**Crystals of space group P3m1 that contain sulfur: longitudinal speed of sound, elastic constant C13 and elastic constant C12**

This table gives longitudinal speed of sound, elastic constant C13 and elastic constant C12 for 9 crystals of space group P3m1 that contain sulfur, all values calculated with PET-MAD-S 1.6+D3(BJ) in UPET.

```
crystal      longitudinal speed of sound (km/s)  C13 (GPa)  C12 (GPa)
Cd2TeS                                      3.5       35.9         39
Be3CdSeS3                                   6.0       41.4         49
Zn2TeS                                      4.4       36.0         43
MgBeHgS3                                    4.6       45.9         48
Mg3CdSeS3                                   5.1       40.0         49
Mg3Se2S                                     5.1       33.4         39
Zn3CdSeS3                                   4.7       43.9         52
Hg2TeS                                      2.9       33.5         39
Zn4Hg4Te5S3                                 3.3       35.7         38
```

The elastic constant C12 broadly follows the longitudinal speed of sound: crystals whose longitudinal speed of sound is higher mostly have a higher elastic constant C12. The tendency does not hold for Mg3Se2S and MgBeHgS3: the longitudinal speed of sound of Mg3Se2S is higher (5.1 km/s against 4.6 km/s), while its elastic constant C12 is lower (39 GPa against 48 GPa). The highest longitudinal speed of sound, 6.0 km/s, belongs to Be3CdSeS3, the lowest, 2.9 km/s, to Hg2TeS.